Computed values for crystals that contain calcium: mean nearest-neighbour distance and density

The table below gives the mean nearest-neighbour distance and density of 16 crystals that contain calcium, calculated with PET-MAD-S 1.6 in UPET.

```
crystal             mean nearest-neighbour distance (Å)  density (g/cm³)
Ca3GeSe4 (Pm-3m)                                 2.9438             4.14
Ca2ZnAg (Amm2)                                   2.9340             3.96
CaSe (P6_3/mmc)                                  2.8967             3.09
Ca2AuP (Cmcm)                                    2.8658             4.86
CaAgAs (P6_3/mmc)                                2.7911             5.51
CaGe2 (R-3m)                                     2.7057             4.37
CaZn2As2 (P-3m1)                                 2.6128             5.11
Ca6AsPN2 (Pmn2_1)                                2.5147             2.95
SrCaF4 (R-3m)                                    2.3892             3.79
CaFe2P2 (I4/mmm)                                 2.3520             4.95
Ca4ZnO5 (I4/m)                                   2.2725             3.92
CaHf2PbO6 (P4/mmm)                               2.2185             8.42
CaMgF4 (Pmn2_1)                                  2.0905             3.51
CaPtO2 (R-3m)                                    1.9985             7.24
CaCo2O4 (Pmmn)                                   1.9473             4.95
CaZnC2O6 (R-3)                                   1.4748             3.50
```

The values of mean nearest-neighbour distance span the interval between CaZnC2O6, with 1.4748 Å, and Ca3GeSe4, with 2.9438 Å. Within this set of crystals, the density cannot be read off from the mean nearest-neighbour distance.

It should be borne in mind that calculations such as these do not establish whether the crystals can be made. Several exist only on paper.